# A comparison of volume per atom, density of states near the Fermi level and density across crystals that contain lead

For this report I calculated the volume per atom, density of states near the Fermi level and density of 11 crystals that contain lead, using PBEsol in GPAW, and the results are gathered in the table below. The mean atomic mass is fixed by the formula, so it is not one of the calculated results.

```
crystal            volume per atom (Å³)  DOS within 0.2 eV of the Fermi level (states/eV per atom)  mean atomic mass (u)  density (g/cm³)
PbBi (CsCl type)                 30.073                                                      0.583                208.09            11.49
MoPbS4 (Cmmm)                    22.557                                                      0.454                 71.90             5.29
Ga5GePb2 (P3m1)                  24.871                                                      0.421                104.46             6.97
Ge5Pb3 (Cm)                      27.340                                                      0.386                123.09             7.48
RbInPbP2 (P-4m2)                 35.731                                                      0.328                 93.89             4.36
GePb7 (P-43m)                    38.287                                                      0.258                190.38             8.26
GeSnPb2 (Pmm2)                   34.396                                                      0.253                151.44             7.31
AlPbAsSe (P4/mmm)                23.280                                                      0.228                 97.02             6.92
GeSn2Pb5 (Pmm2)                  36.712                                                      0.214                168.26             7.61
Ge3Pb (R3m)                      27.076                                                      0.141                106.27             6.52
TiPbSe3 (P4mm)                   26.516                                                      0.132                 98.40             6.16
```

PbBi comes out with the highest density of states near the Fermi level in the table, 0.583 states/eV per atom, whilst TiPbSe3 has the lowest density of states near the Fermi level, 0.132 states/eV per atom. Knowing the density of states near the Fermi level of a crystal in this table does not say much about its density.